# Table of mean nearest-neighbour distance and density of states near the Fermi level for crystals of space group Pmm2

For 15 crystals of space group Pmm2 the mean nearest-neighbour distance and density of states near the Fermi level were computed with PBE, using VASP, and the results are listed below.

<table>
<tr><th>crystal</th><th>mean nearest-neighbour distance (Å)</th><th>DOS within 0.2 eV of the Fermi level (states/eV per atom)</th></tr>
<tr><td>Zr4Hf3Pb</td><td>3.14</td><td>0.969</td></tr>
<tr><td>TlCdAg2</td><td>3.01</td><td>0.305</td></tr>
<tr><td>TaNb3Bi4</td><td>2.89</td><td>0.308</td></tr>
<tr><td>CuAg2Bi</td><td>2.85</td><td>0.380</td></tr>
<tr><td>CuAu5Sn2</td><td>2.80</td><td>0.295</td></tr>
<tr><td>Zn3Cd</td><td>2.75</td><td>0.268</td></tr>
<tr><td>CuAgSnBi</td><td>2.72</td><td>0.423</td></tr>
<tr><td>GeSn</td><td>2.66</td><td>0.101</td></tr>
<tr><td>ZrVSiGe</td><td>2.66</td><td>0.886</td></tr>
<tr><td>ZrTiTa2Si4</td><td>2.63</td><td>0.534</td></tr>
<tr><td>HfTa2VSi4</td><td>2.63</td><td>0.473</td></tr>
<tr><td>TiNbW2Si4</td><td>2.58</td><td>0.462</td></tr>
<tr><td>TaCo2Ni</td><td>2.47</td><td>0.857</td></tr>
<tr><td>TaWN2</td><td>2.22</td><td>0.404</td></tr>
<tr><td>AlIn3SbN3</td><td>2.16</td><td>0.140</td></tr>
</table>

The mean nearest-neighbour distance is largest for Zr4Hf3Pb, with 3.14 Å, and smallest for AlIn3SbN3, with 2.16 Å. The mean nearest-neighbour distance does not say much about the density of states near the Fermi level here. The two do not follow any clear pattern. ZrVSiGe and HfTa2VSi4 have nearly the same mean nearest-neighbour distance (2.66 Å and 2.63 Å), but their densities of states near the Fermi level differ clearly, at 0.886 states/eV per atom and 0.473 states/eV per atom.